Computed bulk modulus and shear modulus of crystals of three elements

Below are PET-OMat-S+D3(BJ) values of bulk modulus and shear modulus for 7 crystals of three elements, obtained with UPET. Mean atomic masses derive from the chemical formulas, not from the calculations.

```
crystal   structure  mean atomic mass (u)  bulk modulus (GPa)  shear modulus (GPa)
TaVO4          R-3m                 49.31               252.4               119.61
GeSnS4         P2/m                 53.26                38.9                22.02
Ga4SeS3       P-3m1                 56.76                34.9                23.18
K4SnI6         Pbam                 94.23                13.2                 6.63
Cs2SnBr6      Fm-3m                 95.99                11.4                 5.56
As2Te2Se       R-3m                 96.80                44.8                23.61
Bi3SbI12         R3                141.97                10.9                 6.89
```

Where the bulk modulus is higher, the shear modulus is usually higher too. GeSnS4 and Ga4SeS3 run against this trend. The bulk modulus of GeSnS4 is higher (38.9 GPa against 34.9 GPa), but its shear modulus is lower (22.02 GPa against 23.18 GPa). TaVO4 has the highest shear modulus (119.61 GPa), Cs2SnBr6 the lowest (5.56 GPa).